### Debye temperature, density and shear modulus in a set of crystals that contain vanadium

The table below lists the Debye temperature, density and shear modulus of 10 crystals that contain vanadium, all of which were calculated with PBEsol in the unnamed plane-wave code.

```
crystal       structure  elastic Debye temperature (K)  density (g/cm³)  shear modulus (GPa)
Mg4VO5             I4/m                            846              4.0               118.29
ScVSi4             F222                            686              4.1               103.93
Ca3VSe4           Pm-3m                            339              4.3                37.46
MgVO2              C2/m                            750              4.8               109.51
TiV2C              Cmcm                            672              6.0               123.39
ZrV2        cubic Laves                            191              6.7                13.50
VMo3N4            P-3m1                            819              8.6               238.38
V4Fe4BiSb3        P-43m                            334              8.7                54.66
Nb5VCoRh           Pmm2                            424              9.0                91.04
V2Ir3Ru3           R-3m                            488             15.2               186.03
```

The two ends of the range of shear modulus are VMo3N4, with the highest shear modulus of 238.38 GPa, and ZrV2, with the lowest shear modulus of 13.50 GPa. Crystals with a higher shear modulus tend to have a higher Debye temperature as well, although this is a general tendency and not a strict rule. V2Ir3Ru3 does not follow this trend, however: its shear modulus is higher than that of MgVO2 (186.03 GPa against 109.51 GPa), yet its Debye temperature, 488 K, is lower than the 750 K of MgVO2.